For 8 crystals that contain molybdenum, the density, volume per atom and formation energy were computed at the rev-vdW-DF2 level with VASP. The results are collected in the table. No calculation is required for the mean atomic mass, which is determined by the formula.

```
crystal,structure,density (g/cm³),volume per atom (Å³),mean atomic mass (u),formation energy (eV/atom)
WMoSe4,Cc,8.02,20.6,99,-0.617
CrMoN3F3,Cm,3.51,14.6,31,-1.039
ReMoTe2S2,P-6m2,7.70,21.6,100,-0.285
VMo3Te4Se4,Cm,7.12,22.7,97,-0.457
WMo3Se3S5,Pm,6.34,19.0,72,-0.879
MoO2,I4_1/amd,5.47,12.9,43,-1.817
W3MoTe8,P-6m2,9.08,25.4,139,-0.103
Mo2Te3S,P-3m1,7.19,23.3,101,-0.399
```

Crystals with a higher formation energy tend to have a larger volume per atom as well. This tendency is not followed by ReMoTe2S2 and VMo3Te4Se4. Although ReMoTe2S2 has the higher formation energy (-0.285 eV/atom against -0.457 eV/atom), its volume per atom is smaller (21.6 Å³ against 22.7 Å³). Of all entries, the volume per atom is largest for W3MoTe8 (25.4 Å³) and smallest for MoO2 (12.9 Å³).